Using LDA in SIESTA, we calculated the mean nearest-neighbour distance, formation energy and density of 18 crystals that contain copper, and the results are listed below.

```
crystal      structure  mean nearest-neighbour distance (Å)  formation energy (eV/atom)  density (g/cm³)
Nb3Cu2TeS6        Amm2                                2.362                      −0.989             5.63
CdCu2O4            R3m                                1.940                      −0.755             6.58
Co4NiCuS8        F-43m                                2.176                      −0.711             5.21
MnCu2SnS4        I-42m                                2.285                      −0.474             4.68
Al4CuIr         P4/mmm                                2.499                      −0.418             6.26
CuCl2         fluorite                                2.591                      −0.352             4.17
Al3Cu3Ir2         P3m1                                2.445                      −0.338             9.84
Al5CuWMo        P4/mmm                                2.627                      −0.217             7.05
InCuPI      I2_12_12_1                                2.404                      −0.211             5.41
Al2CuAgTe4        Aem2                                2.576                      −0.193             5.42
In2CuAu          P-3m1                                2.631                      −0.080            10.53
CuAuSn2          P-3m1                                2.643                      −0.079            10.48
Al2CuAg           P2/m                                2.645                      −0.068             6.52
AlCuAg            P3m1                                2.572                      −0.023             7.80
LiNi3Cu3Sn        Amm2                                2.471                      −0.021             8.68
CuAuSn2           Pmma                                2.655                      −0.017            10.25
Co5CuSn6         P-3m1                                2.519                      −0.015             9.09
Cu3Ag3Sn2           Pm                                2.693                       0.058             9.96
```

On the whole, mean nearest-neighbour distance and formation energy go together here: where the mean nearest-neighbour distance is larger, the formation energy is usually higher too. Counterexample: Al5CuWMo, mean nearest-neighbour distance 2.627 Å, formation energy −0.217 eV/atom, against LiNi3Cu3Sn, mean nearest-neighbour distance 2.471 Å, formation energy −0.021 eV/atom. The mean nearest-neighbour distance is larger for Al5CuWMo, the formation energy lower. In2CuAu also breaks the pattern relative to Co5CuSn6. With 2.631 Å, its mean nearest-neighbour distance is larger than the 2.519 Å of Co5CuSn6, while its formation energy is lower, at −0.080 eV/atom compared with −0.015 eV/atom. Of all entries, Cu3Ag3Sn2 has the largest mean nearest-neighbour distance at 2.693 Å, and CdCu2O4 has the smallest mean nearest-neighbour distance at 1.940 Å. LDA usually gives volumes slightly smaller than measured, so densities come out slightly too high.